Using CP2K 2026.2 at the PBE+D3 level, we calculated the volume per atom and formation energy of 13 crystals that contain indium. The table summarizes the results. The mean atomic mass is not a calculated result but follows from the chemical formula.

```
crystal         structure  volume per atom (Å³)  mean atomic mass (u)  formation energy (eV/atom)
GaIn2Sb3             C222                 33.77                   111                      -0.130
GaIn2Sb2As           Imm2                 31.41                   103                      -0.164
AlIn2Sb2As           P3m1                 31.57                    96                      -0.169
GaIn4Sb3P2             Cm                 30.48                    96                      -0.187
Sr2Zn4InTl           R-3m                 23.28                    94                      -0.193
Al3In5Sb4As2P2         Cm                 29.07                    85                      -0.210
Al2In3SbAs4           R3m                 27.93                    82                      -0.254
Ga2In2AsP3             Pm                 23.94                    67                      -0.326
AlGaIn2Se6             R3                 23.74                    80                      -0.575
GaInS2              P-6m2                 24.18                    62                      -0.673
ZnIn2S4               I-4                 23.78                    60                      -0.792
LiInSe2             I-42d                 25.83                    70                      -0.926
LiInO              P4/mmm                 13.46                    46                      -1.200
```

- Crystals with a higher mean atomic mass tend to have a higher formation energy as well.
- LiInSe2 departs from this trend: its mean atomic mass of 70 u exceeds the 62 u of GaInS2, yet its formation energy of -0.926 eV/atom is lower than the -0.673 eV/atom of GaInS2.
- At the extremes of formation energy lie GaIn2Sb3, with -0.130 eV/atom, and LiInO, with -1.200 eV/atom.
- The 6 crystals that contain antimony have a mean formation energy of -0.186 eV/atom, the others one of -0.669 eV/atom.